## The outward shift of the neighbours and density of states near the Fermi level of some platinum vacancies in crystals that contain platinum

Below are 7 platinum vacancies in crystals that contain platinum. Their outward shift of the neighbours and density of states near the Fermi level come from calculations with PBEsol in VASP 6.6.1.

```
crystal      crystal structure                                                defect  mean outward shift of neighbours (Å)  DOS within 0.4 eV of the Fermi level (states/eV per atom)
Pt10Si2SnPb               Pmmm            Pt vacancy (site 4 of 4), cell of 27 atoms                                 -0.06                                                      0.247
InPt5P                  P4/mmm           Pt vacancy (12-fold site), cell of 27 atoms                                 -0.04                                                      0.254
Pt4Si3Ge                Pmn2_1            Pt vacancy (site 3 of 3), cell of 31 atoms                                 -0.11                                                      0.260
Ga3Pt5                    Cmmm  Pt vacancy (next to 6 Ga and 6 Pt), cell of 31 atoms                                 -0.05                                                      0.322
AgPt                      R-3m                          Pt vacancy, cell of 31 atoms                                 -0.03                                                      0.492
PtRu3               Cu3Au type                          Pt vacancy, cell of 31 atoms                                 -0.04                                                      1.142
Fe3Pt               Cu3Au type                          Pt vacancy, cell of 31 atoms                                 -0.06                                                      1.179
```

Of all the crystals, the Pt vacancy in AgPt has the largest outward shift of the neighbours (-0.03 Å). The Pt vacancy in Pt4Si3Ge has the smallest outward shift of the neighbours (-0.11 Å). Looking at the density of states near the Fermi level and the outward shift of the neighbours together, we find no clear relation between them.